## Maximum atomic spin moment, change in volume per atom, gap between filled and empty levels and substitution energy of phosphorus-doped crystals that contain oxygen

The table below lists the maximum atomic spin moment, change in volume per atom, gap between filled and empty levels and substitution energy of 13 phosphorus-doped crystals that contain oxygen, all calculated with PBEsol in VASP 6.6.1.

```
crystal,crystal structure,defect,max. spin moment of an atom (μB),change in volume (%),gap between filled and empty levels (eV),substitution energy (eV)
NaNO2,Imm2,"P-doped, cell of 32 atoms",0.10,3.5,0.000,3.784
Cs3AlO3,P2_1/c,"P-doped, cell of 28 atoms",0.30,6.4,0.467,5.072
Zr3GeO8,I-42m,"P-doped, cell of 24 atoms",0.29,8.4,0.258,7.882
SnO2,rutile,"P-doped, +2% biaxial strain in the (001) plane, cell of 24 atoms",0.33,2.9,0.030,6.075
Al2SiO5,Pnma,"P-doped, cell of 32 atoms",0.35,4.9,0.397,8.404
MgZnO2,C2/m,"P-doped, cell of 32 atoms",0.20,6.0,0.000,7.007
MgVCrO4,Imma,"P-doped, cell of 28 atoms",2.52,-2.4,0.000,2.725
SiO2,P1,"P-doped, cell of 24 atoms",0.37,1.1,1.297,5.803
Al2O3,R3m,"P-doped, cell of 35 atoms",0.29,5.9,0.197,8.644
AlGaO3,R32,"P-doped, cell of 40 atoms",0.32,4.6,0.598,8.426
LiAlO2,R-3m,"P-doped, −0.75% biaxial strain in the (0001) plane, cell of 28 atoms",0.31,4.9,0.000,9.928
Si2SnO6,C2,"P-doped, cell of 36 atoms",0.37,3.3,1.113,6.104
MgO,rock salt,"P-doped, cell of 32 atoms",0.29,7.1,0.000,9.639
```

Looking at the maximum atomic spin moment, the extremes are P-doped MgVCrO4 at 2.52 μB and P-doped NaNO2 at 0.10 μB. There is a general tendency for the change in volume per atom to be smaller where the maximum atomic spin moment is larger, with some exceptions. One pair that goes against the trend is P-doped Cs3AlO3 and P-doped NaNO2. The maximum atomic spin moment is 0.30 μB for P-doped Cs3AlO3 and 0.10 μB for P-doped NaNO2, while the change in volume per atom is 6.4 % and 3.5 %, so the change in volume per atom of P-doped Cs3AlO3 is larger despite its larger maximum atomic spin moment. Taking only the 3 crystals that contain magnesium, the average maximum atomic spin moment is 1.00 μB, compared with 0.30 μB for those that do not. The defects are neutral, and their energies refer to atoms exchanged with the pure elements.